The maximum zone-centre phonon frequency without LO shift, elastic constant C44 and elastic constant C13 of 15 crystals that contain aluminium were computed at the PET-OMAD-S level with UPET. The table below gives the results.

```
crystal	structure	max. phonon at Γ, no LO shift (cm⁻¹)	C44 (GPa)	C13 (GPa)
LiAl2Hg2	P4/nmm	338	12.95	45.6
La6MgAl	P4/mmm	177	13.93	25.6
AlGa3Bi4	R3m	277	14.57	24.4
Al2InBSb4	P3m1	514	15.57	31.8
AlGa7Sb8	P3m1	314	22.59	23.3
Al2HgS4	I-4	446	30.74	32.0
AlAgAu	R3m	299	37.25	99.9
Ti5AlSb2	I4/mcm	446	44.60	58.8
Al4CuIr	P4/mmm	393	50.91	90.5
V2AlC	R-3m	721	52.68	94.6
TiTaAl5W	P4/mmm	333	87.36	84.1
Hf2Be2AlSb	P-6m2	609	95.48	88.4
Al2PtRh	P4/mmm	384	97.46	148.1
TiNbAlC	P-6m2	659	113.96	81.9
ZrHfAlN3	I4mm	645	144.82	121.6
```

Al2PtRh had the highest elastic constant C13, at 148.1 GPa, and AlGa7Sb8 the lowest, at 23.3 GPa. Where the elastic constant C44 was higher, the elastic constant C13 was usually higher too. TiNbAlC (elastic constant C44 113.96 GPa, elastic constant C13 81.9 GPa) and AlAgAu (elastic constant C44 37.25 GPa, elastic constant C13 99.9 GPa) did not fit: the crystal with the higher elastic constant C44 had the lower elastic constant C13.